**Calculated band gap, lattice parameter c and volume per atom: crystals of space group I-4m2 that contain oxygen**

The table below collects the band gap, lattice parameter c and volume per atom for 6 crystals of space group I-4m2 that contain oxygen, computed with RPBE in Quantum ESPRESSO. As for the mean atomic mass, that's read straight off the formula rather than computed.

```
crystal	band gap (eV)	c (Å)	mean atomic mass (u)	volume per atom (Å³)
ZrSiO4	3.3	9.961	30.55	11.8
GeSnO4	1.0	9.842	42.56	12.8
ZrGeO4	2.8	10.362	37.98	13.0
ZrTiO4	2.2	10.324	33.85	13.4
ZrHfO4	4.1	10.762	55.62	14.7
WGeO4	0.0	11.778	53.41	14.8
```

Most of the time, the crystal with the larger volume per atom is also the one with the larger lattice parameter c. Take GeSnO4 and ZrSiO4, though. The volume per atom of GeSnO4 is larger, 12.8 Å³ to 11.8 Å³, but its lattice parameter c, at 9.842 Å, is smaller than the 9.961 Å of ZrSiO4. If we look down the lattice parameter c column, WGeO4 has the largest lattice parameter c, 11.778 Å, while GeSnO4 has the smallest lattice parameter c, 9.842 Å.